## The formation energy, maximum zone-centre phonon frequency without LO shift and mean nearest-neighbour distance of crystals that contain lead from calculation

Listed in the table are the formation energy, maximum zone-centre phonon frequency without LO shift and mean nearest-neighbour distance of 10 crystals that contain lead, computed with SevenNet-l3i5 using the SevenNet code.

```
crystal,formation energy (eV/atom),"max. phonon at Γ, no LO shift (cm⁻¹)",mean nearest-neighbour distance (Å)
LaNbPb2O6 (Pmm2),-2.16,831.92,2.103
BaZrNbPbO6 (F-43m),-2.56,725.55,2.241
Al2SnPbO6 (I-42m),-1.98,706.93,2.014
SrTi2PbO6 (P-6m2),-2.47,679.83,2.143
La2ZrPbO6 (I-42m),-2.55,636.73,2.264
TiNbPb2O6 (P4/mmm),-2.12,547.11,2.163
ZnSn2PbO4 (I4mm),-1.22,455.74,2.177
Pd5SiPb (R3m),-0.32,317.42,2.551
Cd2PbS3 (Imm2),-0.54,249.85,2.615
ZrPb3 (I4/mmm),0.06,88.01,3.231
```

The formation energy runs against the maximum zone-centre phonon frequency without LO shift here. In most pairs of crystals, the one with the higher maximum zone-centre phonon frequency without LO shift has the lower formation energy. Look at LaNbPb2O6 and La2ZrPbO6 to see that the rule is not strict: LaNbPb2O6 has a higher maximum zone-centre phonon frequency without LO shift (831.92 cm⁻¹ against 636.73 cm⁻¹), but a higher formation energy (-2.16 eV/atom against -2.55 eV/atom). Of all the crystals in the table, ZrPb3 has the highest formation energy, at 0.06 eV/atom, and BaZrNbPbO6 the lowest formation energy, at -2.56 eV/atom.